**Computed distance to the site's neighbours and change in volume per atom for arsenic-doped crystals**

For 12 arsenic-doped crystals, the distance to the site's neighbours and change in volume per atom were calculated with r2SCAN using VASP. The results are tabulated below.

```
crystal      crystal structure                      defect  mean distance to neighbours (Å)  change in volume (%)
Ge                    P6_3/mmc  As-doped, cell of 32 atoms                             2.52                 1.118
GaSb               zinc blende  As-doped, cell of 32 atoms                             2.79                 1.401
TiMoP2                    Imm2  As-doped, cell of 36 atoms                             2.54                 0.650
MoN                   P6_3/mmc  As-doped, cell of 32 atoms                             2.37                 4.186
Zn2Cd4Se3S3               P3m1  As-doped, cell of 36 atoms                             2.51                 0.520
SiSn2                     Imma  As-doped, cell of 30 atoms                             2.69                -0.975
Sb2O5                     C2/c  As-doped, cell of 28 atoms                             1.91                -1.860
SrCuSb                P6_3/mmc  As-doped, cell of 24 atoms                             2.47                -1.740
Si                         R-3  As-doped, cell of 32 atoms                             2.45                 0.561
Cu3SbSe4                 I-42m  As-doped, cell of 32 atoms                             2.48                -1.347
HgTe               zinc blende  As-doped, cell of 32 atoms                             2.83                 0.723
SiC                   wurtzite  As-doped, cell of 36 atoms                             2.22                 4.365
```

The distance to the site's neighbours and the change in volume per atom did not follow each other in any clear way here. As-doped SiC came out with the largest change in volume per atom (4.365 %), while As-doped Sb2O5 had the smallest change in volume per atom (-1.860 %).